## Films with (100) faces and their calculated electron affinity, ionisation energy and band gap

Listed here are 9 films with (100) faces together with their electron affinity, ionisation energy and band gap, which were computed with optB88-vdW using SIESTA 5.4.2. Before these calculations, all structures were relaxed with r2SCAN.

| crystal | crystal structure | film | electron affinity (eV) | ionisation energy (eV) | band gap (eV) |
|---|---|---|---|---|---|
| LaZnSbO(100) | P4/nmm | 8.4 Å | 2.33 | 2.938 | 0.605 |
| AlGa2Sb3(100) | Imm2 | 4.3 Å | 3.73 | 4.906 | 1.177 |
| Ge(100) | P4_32_12 | 8.9 Å, H-capped | 3.95 | 5.114 | 1.162 |
| AlGa4As5(100) | Imm2 | 8.1 Å | 3.94 | 5.120 | 1.182 |
| AlIn2As3(100) | I-4m2 | 4.2 Å | 3.53 | 5.227 | 1.693 |
| Mg2Cd2HgTeSe4(100) | C2 | 9.7 Å | 4.85 | 5.982 | 1.136 |
| LiC(100) | Immm | 5.4 Å | 2.56 | 6.042 | 3.480 |
| Sr2TiSnO6(100) | P4/mbm | 11.3 Å | 3.87 | 6.187 | 2.314 |
| YClO(100) | P4/nmm | 3.9 Å | 2.21 | 7.381 | 5.176 |

In general, a higher ionisation energy goes along with a larger band gap in this set. This is not without exceptions. Mg2Cd2HgTeSe4(100), whose ionisation energy of 5.982 eV is higher than that of AlGa2Sb3(100) (4.906 eV), has a band gap of 1.136 eV, which is smaller than the 1.177 eV of AlGa2Sb3(100).